**Results for crystals that contain antimony: maximum zone-centre phonon frequency without LO shift, elastic constant C11, density and elastic constant C13**

For 14 crystals that contain antimony, the table gives the maximum zone-centre phonon frequency without LO shift, elastic constant C11, density and elastic constant C13 as calculated with PET-OMat-S. The calculations were run in UPET 0.3.1.

```
crystal     structure  max. phonon at Γ, no LO shift (cm⁻¹)  C11 (GPa)  density (g/cm³)  C13 (GPa)
In5SbAs4        I-4m2                                 206.1         81              5.3         36
PdSnSb2           R3m                                 184.9         61              6.2         44
LaZnAuSb2        P3m1                                 166.7         96              7.5         34
Mn2FeCuSb2        R3m                                 231.0        145              7.4         60
CuSbS2            R3m                                 297.9         38              4.6         60
Ga4SbAs2P3        R3m                                 332.5         68              4.5         33
LiAgSnSb2       P-4m2                                 225.5         60              5.6         31
Y2AgAuSb4       P-4m2                                 152.3        108              8.2         48
LiHgSnSb2       P-4m2                                 209.9         24              6.0         24
InAu4Sn2Sb     I4/mmm                                 112.6        102             11.0         33
Ba2TaSbO6      P4/mmm                                 628.8        253              7.2         66
Al5Sb2As2P        R3m                                 418.8        107              3.6         33
In2SbP          P-4m2                                 262.5         84              5.1         35
In4AuSb5          R3m                                 163.6         60              6.0         30
```

Across most of the table, the crystals with a higher maximum zone-centre phonon frequency without LO shift are the ones with a lower density. In5SbAs4 and Ba2TaSbO6 are one counterexample. The maximum zone-centre phonon frequency without LO shift of Ba2TaSbO6 (628.8 cm⁻¹) is higher than that of In5SbAs4 (206.1 cm⁻¹), but the density of Ba2TaSbO6 (7.2 g/cm³) is higher than that of In5SbAs4 (5.3 g/cm³).

The highest density in the table belongs to InAu4Sn2Sb (11.0 g/cm³), and the lowest to Al5Sb2As2P (3.6 g/cm³). Taken together, the 4 crystals in the table that contain gold have a mean density of 8.2 g/cm³. For the other crystals, the mean is 5.5 g/cm³.